**A table of density, mean nearest-neighbour distance and band gap for crystals of space group Amm2 that contain phosphorus**

Using LAK in VASP, we calculated the density, mean nearest-neighbour distance and band gap of 7 crystals of space group Amm2 that contain phosphorus, and the results are listed below. For mean atomic mass, the formula is all that is needed, so this column is not a calculated property.

```
crystal      density (g/cm³)  mean nearest-neighbour distance (Å)  band gap (eV)  mean atomic mass (u)
Y3Sc3FeP2               4.39                               2.7961            0.0                  57.7
K5PS4Cl2                1.95                               2.6527            3.0                  35.5
AlGa3Bi2P2              5.51                               2.5324            0.0                  89.5
AlGaIn2AsP3             4.21                               2.4626            1.4                  61.8
Ga4SbP3                 4.40                               2.4287            0.5                  61.7
AlGa3As2P2              4.16                               2.4214            1.9                  56.0
Li5PS4Cl2               1.97                               2.2220            3.4                  22.1
```

Crystals with a higher density tend to have a smaller band gap, though there are exceptions. Exceptions exist. For Ga4SbP3, the density is 4.40 g/cm³ and the band gap 0.5 eV, for Y3Sc3FeP2 they are 4.39 g/cm³ and 0.0 eV, so the density of Ga4SbP3 is higher while its band gap is larger. On average, the band gap is 0.9 eV for the 4 crystals that contain gallium, and 2.1 eV for the others.